**Calculated maximum shift of a host atom and defect formation energy of point defects in crystals that contain germanium**

The table below lists the maximum shift of a host atom and defect formation energy of 11 point defects in crystals that contain germanium, calculated with PET-OMAD-S in UPET 0.3.1.

```
crystal     crystal structure                                                                                              defect  max. shift of a host atom (Å)  defect formation energy (eV)
SiGe7                    Amm2                                                                 Ge-on-Si antisite, cell of 32 atoms                           0.04                          0.00
SrGe2               CdI2 type                                                                   Sr interstitial, cell of 28 atoms                           1.56                          4.27
Ge3Sn                   P-4m2                                                         Ge vacancy (next to 4 Ge), cell of 31 atoms                           0.52                          1.92
Si3Ge4Sn                 Amm2                                                                   Si interstitial, cell of 33 atoms                           0.29                          2.80
LaCuAuGe2               I-4m2                                                                   La interstitial, cell of 26 atoms                           2.39                          2.30
PdPt3Si3Ge                 Pm                                                                        Ge vacancy, cell of 31 atoms                           0.16                          0.96
Si4GeC3                 P-43m                                                                        Ge vacancy, cell of 31 atoms                           0.18                          0.90
SiGe                     Imm2  Si-on-Ge antisite (next to 2 Ge and 2 Si), −1% biaxial strain in the (001) plane, cell of 32 atoms                           0.04                          0.03
Ru4Si3Ge                   R3                                          Ru vacancy (next to 1 Ge, 6 Ru and 6 Si), cell of 31 atoms                           0.18                          1.29
Si5GeSnC                   Cm                                                                  Ge-on-C antisite, cell of 32 atoms                           0.40                         -1.31
Si14GePb                P-42m                                                                   Pb interstitial, cell of 33 atoms                           2.07                          3.71
```

Crystals with a larger maximum shift of a host atom mostly have a higher defect formation energy as well, though not in every case. One exception: the Ge-on-C antisite in Si5GeSnC has the larger maximum shift of a host atom (0.40 Å against 0.16 Å for the Ge vacancy in PdPt3Si3Ge), yet its defect formation energy (-1.31 eV) is lower than that of the Ge vacancy in PdPt3Si3Ge (0.96 eV). Of the crystals in the table, 8 contain silicon. Their mean maximum shift of a host atom is 0.42 Å, compared with 1.49 Å for the remainder. The defects are neutral, and their energies are for atoms exchanged with the pure elements.